Calculations with r2SCAN in VASP gave the gap between filled and empty levels, outward shift of the neighbours and maximum shift of a host atom listed here. The table holds 6 fluorine vacancies in crystals that contain fluorine.

| crystal | crystal structure | defect | gap between filled and empty levels (eV) | mean outward shift of neighbours (Å) | max. shift of a host atom (Å) |
|---|---|---|---|---|---|
| PbF2 | Pnma | F vacancy (3-fold site), cell of 23 atoms | 0.572 | −0.1 | 0.25 |
| BaSr3F8 | Pm-3m | F vacancy, cell of 23 atoms | 0.801 | 0.0 | 0.03 |
| CaF2 | fluorite | F vacancy, cell of 23 atoms | 1.061 | 0.0 | 0.01 |
| BaZnAsF | P4/nmm | F vacancy, cell of 31 atoms | 0.000 | 0.2 | 0.19 |
| SrBiS2F | – | F vacancy, sheet, cell of 19 atoms | 0.000 | 0.2 | 0.41 |
| Mg3CdF8 | P2/m | F vacancy (site 4 of 4), cell of 23 atoms | 0.000 | 0.2 | 0.68 |

There is a tendency here. A larger gap between filled and empty levels mostly means a smaller maximum shift of a host atom. Compare the F vacancy in PbF2 with the F vacancy in BaZnAsF. The F vacancy in PbF2 has the larger gap between filled and empty levels: 0.572 eV against 0.000 eV. Its maximum shift of a host atom is larger, though: 0.25 Å against 0.19 Å.